Calculated ionisation energy, electron affinity and minimum direct gap of films that contain tellurium

Calculated values of the ionisation energy, electron affinity and minimum direct gap are reported here for 20 films that contain tellurium. All calculations were carried out in VASP at the HSE06 level. Relaxation of the crystal structures was carried out earlier with PBEsol.

```
crystal            crystal structure                    film  ionisation energy (eV)  electron affinity (eV)  minimum direct gap (eV)
Mg4TeSeS2(11-20)                P3m1                   6.3 Å                     6.3                   2.826                    3.461
MgCdTe2(11-20)                   R3m                   6.9 Å                     6.0                   3.311                    2.712
ZnCdTe2(11-20)                  P3m1                   8.8 Å                     5.9                   3.189                    2.684
BaAl2Te4(100)                   I422                  16.9 Å                     5.9                   3.449                    2.412
MgHg2Te2S(100)                  Imm2                   8.9 Å                     5.8                   4.393                    1.378
SrPbTe2(110)                       –  9 Å, Pb at the surface                     5.4                   4.146                    1.428
InCuTe2(110)                   I-42d                   4.4 Å                     5.3                   3.613                    1.792
CaTe(110)                  rock salt                   4.5 Å                     5.2                   2.257                    2.988
HgTe(110)                zinc blende                  11.5 Å                     5.2                   4.230                    1.007
GeSn2Te2S(11-20)                P3m1                   4.2 Å                     5.1                   3.532                    1.662
Ge3Te2S(010)                      Cm                   6.1 Å                     4.9                   4.129                    1.012
Pb5TeSe4(110)                   C2/m                   8.2 Å                     4.9                   3.499                    1.440
Sc2GeTe3Se(100)                 Imm2                   8.6 Å                     4.8                   3.841                    1.037
Ge3SnTe4(010)                     Cm                  10.6 Å                     4.8                   4.105                    0.852
SnPbTe2(11-20)                  R-3m                   4.5 Å                     4.8                   3.475                    1.389
Sn2TeS(11-20)                   R-3m                   8.5 Å                     4.7                   3.662                    1.152
SnPb4TeSe4(11-20)                R3m                   6.5 Å                     4.7                   3.855                    0.914
Ge2BiSbTe5(010)                   Cm                   6.1 Å                     4.6                   3.736                    0.893
GeSnTe2(11-20)                  C2/m                   8.6 Å                     4.6                   3.886                    0.801
InTe(101)                     I4/mcm                   8.1 Å                     4.5                   3.845                    0.979
```

A tendency is seen for the minimum direct gap to rise with the ionisation energy: a higher ionisation energy mostly goes with a larger minimum direct gap. Against the trend, a higher ionisation energy is found for HgTe(110) than for SnPbTe2(11-20) (5.2 eV and 4.8 eV), whereas the minimum direct gap of HgTe(110) is smaller: 1.007 eV, compared with 1.389 eV. For Mg4TeSeS2(11-20) an ionisation energy of 6.3 eV was obtained, the highest in the set, and for InTe(101) one of 4.5 eV, the lowest.